## Results for crystals of space group I4/mmm that contain arsenic: elastic constant C33 and Young's modulus

Listed below are 11 crystals of space group I4/mmm that contain arsenic together with their elastic constant C33 and Young's modulus, as obtained from calculations with PBEsol in the unnamed code.

\begin{tabular}{lrr}
\hline
crystal & C33 (GPa) & Young's modulus (GPa) \\
\hline
Ba2Ca3As2O2 & 71 & 73 \\
Ba8As4H2O & 83 & 52 \\
LaFe2As2 & 102 & 160 \\
Ca4As2O & 117 & 107 \\
SrVAs2 & 121 & 101 \\
YSc2InAs4 & 154 & 107 \\
Sc2Ga2As3N & 195 & 137 \\
ZrPd7As2 & 201 & 126 \\
ScPd7As2 & 206 & 133 \\
Sc2Al2As3N & 206 & 150 \\
TaAs2 & 285 & 231 \\
\hline
\end{tabular}

Among the entries, TaAs2 has the highest Young's modulus, at 231 GPa, and Ba8As4H2O has the lowest Young's modulus, at 52 GPa. As a rule, though not without exceptions, a higher elastic constant C33 is accompanied by a higher Young's modulus. Against this tendency, ZrPd7As2 has a higher elastic constant C33 than LaFe2As2 (201 GPa and 102 GPa) but a lower Young's modulus (126 GPa and 160 GPa).